### Formation energy, mean nearest-neighbour distance and minimum direct gap of selected crystals of three elements

Here are formation energy, mean nearest-neighbour distance and minimum direct gap of 11 crystals of three elements. Every number comes from an rVV10 calculation in Quantum ESPRESSO 7.5.

| crystal | structure | formation energy (eV/atom) | mean nearest-neighbour distance (Å) | minimum direct gap (eV) |
|---|---|---|---|---|
| ZnCdCl4 | P2/m | −1.27 | 2.5359 | 3.3 |
| WMoS4 | P-6m2 | −0.94 | 2.4377 | 1.4 |
| ZrPtSi | half-Heusler | −0.93 | 2.6722 | 1.9 |
| HfPtSi | half-Heusler | −0.90 | 2.6636 | 2.0 |
| TiPtSi | half-Heusler | −0.85 | 2.5695 | 1.7 |
| WMoSe4 | P-6m2 | −0.53 | 2.5703 | 1.2 |
| MgHfAs2 | I-42d | −0.49 | 2.6284 | 1.6 |
| GeBi2Se4 | R3m | −0.32 | 2.8634 | 0.3 |
| HgPbS2 | P3m1 | −0.29 | 2.6679 | 0.7 |
| HgPbTe2 | P3m1 | −0.07 | 2.9579 | 0.3 |
| SiPbP2 | R3m | 0.06 | 2.3747 | 0.6 |

In most cases, the crystal with the higher formation energy has the smaller minimum direct gap. HfPtSi and WMoS4 do not fit the tendency. The formation energy of HfPtSi is higher (−0.90 eV/atom against −0.94 eV/atom), while its minimum direct gap is larger (2.0 eV against 1.4 eV).